The table below lists the ionisation energy and electron affinity of 7 films that contain oxygen, all calculated with revPBE in SIESTA. The structures were not relaxed with the same method. That step had been done with r2SCAN beforehand.

| crystal | crystal structure | film | ionisation energy (eV) | electron affinity (eV) |
|---|---|---|---|---|
| Na2LiRh3O6(010) | C2/m | 14.1 Å | 3.2 | 3.2 |
| Na3PN2O6(010) | Imm2 | 5.2 Å | 4.8 | 2.3 |
| ZrSO(101) | P4/nmm | 9.3 Å | 5.1 | 3.7 |
| CdSnO3(11-20) | R-3 | 8.2 Å | 6.5 | 5.2 |
| NbAlO4(010) | Pbcn | 16.9 Å | 6.5 | 3.9 |
| Sc2TaNbO8(001) | Immm | 10.3 Å | 6.6 | 4.6 |
| HfSnO4(110) | I4_1md | 4.8 Å | 7.5 | 5.0 |

HfSnO4(110) has the highest ionisation energy in the table, at 7.5 eV. The lowest ionisation energy belongs to Na2LiRh3O6(010), at 3.2 eV. The ionisation energy and the electron affinity mostly move together in this table, with a higher ionisation energy usually meaning a larger electron affinity. An example that does not fit is Sc2TaNbO8(001), whose ionisation energy of 6.6 eV is higher than the 6.5 eV of CdSnO3(11-20), while its electron affinity, at 4.6 eV, is smaller than the 5.2 eV of CdSnO3(11-20).